# Calculated surface energy, work function and band gap for films with (11-20) faces

LDA calculations in CP2K 2026.2 supply the surface energy, work function and band gap for the 12 films with (11-20) faces of this table.

| crystal | crystal structure | film | surface energy (J/m²) | work function (eV) | band gap (eV) |
|---|---|---|---|---|---|
| ZnCoAsBr(11-20) | R3m | 7.0 Å | 0.257 | 4.71 | 0.00 |
| La2Ni2I(11-20) | P-6m2 | 4.1 Å | 1.139 | 3.26 | 0.00 |
| NiGe(11-20) | R-3m | 7.0 Å | 1.086 | 4.62 | 0.00 |
| SiGe2C(11-20) | P3m1 | 3.5 Å | 0.740 | 4.44 | 0.00 |
| NiS(11-20) | R3m | 4.7 Å | 1.118 | 5.12 | 0.00 |
| Al2GaNi2(11-20) | P3m1 | 8.0 Å | 1.900 | 4.81 | 0.00 |
| Al2In(11-20) | CdI2 type | 4.5 Å | 0.762 | 4.36 | 0.00 |
| SiC(11-20) | R-3m | 7.7 Å | 2.878 | 5.00 | 0.00 |
| NiTe(11-20) | NiAs type | 7.9 Å | 0.740 | 4.72 | 0.00 |
| ScSe(11-20) | NiAs type | 3.7 Å | 0.841 | 4.02 | 0.00 |
| Al(11-20) | hcp | 5.7 Å | 1.060 | 4.10 | 0.00 |
| Ti2CO(11-20) | R-3m | 6.0 Å | 3.237 | 3.62 | 0.00 |

Ti2CO(11-20) has the highest surface energy in the table (3.237 J/m²). The lowest belongs to ZnCoAsBr(11-20) (0.257 J/m²). Across these crystals, the surface energy gives no clear guide to the work function.